Mean nearest-neighbour distance and surface energy for a set of films with (111) faces

This table contains the mean nearest-neighbour distance and surface energy of 15 films with (111) faces. All values were obtained from calculations with MACE-MPA-0 in MACE 0.3.16.

```
crystal     crystal structure    film  mean nearest-neighbour distance (Å)  surface energy (J/m²)
Cu2O(111)               Pn-3m   9.8 Å                                 1.86                  0.784
Li2O(111)        antifluorite  15.9 Å                                 2.00                  0.430
Ag2O(111)               Pn-3m   5.6 Å                                 2.09                  0.498
Na2O(111)        antifluorite  16.0 Å                                 2.41                  0.296
Ni(111)                   fcc   6.0 Å                                 2.46                  2.382
RuGe2(111)           fluorite   6.8 Å                                 2.50                  0.572
Mn(111)                   fcc   6.1 Å                                 2.52                  2.248
Ru(111)                   fcc   8.7 Å                                 2.61                  2.266
W(111)                    bcc  10.9 Å                                 2.66                  3.992
ZnPt3(111)         Cu3Au type   8.9 Å                                 2.74                  1.452
MnPt3(111)         Cu3Au type   6.7 Å                                 2.76                  1.637
Pd(111)                   fcc   8.9 Å                                 2.80                  1.346
LiAl3(111)         Cu3Au type  11.6 Å                                 2.81                  0.617
Na2S(111)        antifluorite   7.5 Å                                 2.82                  0.311
VAg3(111)          Cu3Au type   7.2 Å                                 2.87                  0.817
```

- The mean nearest-neighbour distance ranges from 1.86 Å for Cu2O(111) to 2.87 Å for VAg3(111).
- The surface energy does not appear to follow the mean nearest-neighbour distance in any consistent way across this set of crystals.
- Ni(111) and RuGe2(111) have nearly the same mean nearest-neighbour distance (2.46 Å and 2.50 Å), yet their surface energy differs clearly (2.382 J/m² against 0.572 J/m²).